**How films with (100) faces differ in surface energy and mean nearest-neighbour distance**

Collected below are 11 films with (100) faces and their surface energy and mean nearest-neighbour distance, each value the result of a SevenNet-0 calculation in SevenNet.

| crystal | crystal structure | film | surface energy (J/m²) | mean nearest-neighbour distance (Å) |
|---|---|---|---|---|
| Ag2GeTeS2(100) | Imm2 | 4.1 Å | 0.2 | 2.3549 |
| Cu2GeTe3(100) | Imm2 | 6.4 Å | 0.2 | 2.5457 |
| In2Ag(100) | I4/mcm | 10.2 Å | 0.4 | 2.9177 |
| Mg4HgTe5(100) | I-4 | 10.2 Å | 0.4 | 2.7638 |
| TiVO4(100) | P-42_1m | 6.9 Å | 0.6 | 1.8642 |
| TiNbO4(100) | I-4m2 | 7.9 Å | 0.6 | 1.9204 |
| TiO2(100) | C2/m | 17.6 Å | 0.7 | 1.8615 |
| Al3AsP2(100) | Imm2 | 7.8 Å | 0.7 | 2.3535 |
| Sr2ZrTiO6(100) | I4/m | 11.2 Å | 0.9 | 2.0676 |
| HfO2(100) | P4_2/nmc | 7.1 Å | 1.0 | 2.0273 |
| SiO2(100) | rutile | 10.6 Å | 1.1 | 1.7514 |

Although Ag2GeTeS2(100) and Al3AsP2(100) share nearly the same mean nearest-neighbour distance (2.3549 Å and 2.3535 Å), they differ clearly in surface energy, with 0.2 J/m² and 0.7 J/m². By and large, the larger the mean nearest-neighbour distance, the lower the surface energy.

The tendency has exceptions, among them Sr2ZrTiO6(100) and TiVO4(100). Although the mean nearest-neighbour distance of Sr2ZrTiO6(100) is larger, at 2.0676 Å against 1.8642 Å, its surface energy is higher: 0.9 J/m² against 0.6 J/m². On average, the surface energy comes to 0.3 J/m² for the 3 crystals that contain tellurium, and to 0.8 J/m² for the rest.